Table of bulk moduli for crystals that contain carbon

Here are bulk moduli for 7 crystals that contain carbon. The calculations used LDA and were carried out in the unnamed code. The mean atomic mass is not a result of the calculations. It follows from the formula.

```
crystal	bulk modulus (GPa)	mean atomic mass (u)
Nb2GaC (P6_3/mmc)	201	67
Al4C3 (R-3m)	173	21
ScRh3C (Pm-3m)	256	73
Co2C (Pnnm)	311	43
Ta2InC (P6_3/mmc)	201	122
AlSiCN (P3m1)	218	20
ScCo3C (Pm-3m)	253	47
```

The bulk modulus ranges from 173 GPa for Al4C3 to 311 GPa for Co2C. The mean atomic masses and the bulk moduli in this table are not clearly related.